**Calculated electron affinity, mean nearest-neighbour distance and minimum direct gap of films that contain tellurium**

The electron affinity, mean nearest-neighbour distance and minimum direct gap of 12 films that contain tellurium are listed in the table below. All values were calculated at the HSE06 level with the unnamed code.

| crystal | crystal structure | film | electron affinity (eV) | mean nearest-neighbour distance (Å) | minimum direct gap (eV) |
|---|---|---|---|---|---|
| Sr5TeSe4(100) | I4/m | 14.9 Å | 2.059 | 3.07 | 3.01 |
| MgZnTe2(110) | I-42d | 15.5 Å | 3.134 | 2.67 | 2.89 |
| Zn2BeTeSe2(11-20) | P3m1 | 9.9 Å | 3.247 | 2.34 | 2.86 |
| Zn4CdTe4Se(100) | Imm2 | 8.6 Å | 3.324 | 2.56 | 2.56 |
| Sn2Te5(100) | C2/m | 5.8 Å | 3.411 | 2.82 | 1.57 |
| Pb5Te3Se2(11-20) | R-3m | 8.9 Å | 3.558 | 2.95 | 1.54 |
| Zn4BeTe2Se3(100) | Imm2 | 6.1 Å | 3.561 | 2.41 | 2.53 |
| Cd4HgTe4Se(100) | Imm2 | 9.1 Å | 3.839 | 2.72 | 1.96 |
| ZnTe(11-20) | P6_422 | 7.1 Å | 3.857 | 2.61 | 1.33 |
| Sc2TeS2(010) | Immm | 12.6 Å | 3.895 | 2.58 | 2.12 |
| Al2CuAgTe4(100) | I-42m | 9.1 Å | 4.148 | 2.56 | 1.50 |
| In2CuAgTe2Se2(100) | C2 | 12.2 Å | 4.161 | 2.56 | 1.36 |

Of all entries, Sr5TeSe4(100) shows the largest minimum direct gap (3.01 eV) and ZnTe(11-20) the smallest (1.33 eV). In most cases, the minimum direct gap is smaller where the electron affinity is larger. This tendency does not hold for Sc2TeS2(010) and Pb5Te3Se2(11-20). Although Sc2TeS2(010) has the larger electron affinity of the two (3.895 eV against 3.558 eV), its minimum direct gap, 2.12 eV, is larger than that of Pb5Te3Se2(11-20), 1.54 eV. Another deviation is observed for Zn4BeTe2Se3(100), whose electron affinity is larger than that of Sn2Te5(100) (3.561 eV versus 3.411 eV). Nevertheless, the minimum direct gap obtained for Zn4BeTe2Se3(100), 2.53 eV, is larger than the 1.57 eV found for Sn2Te5(100).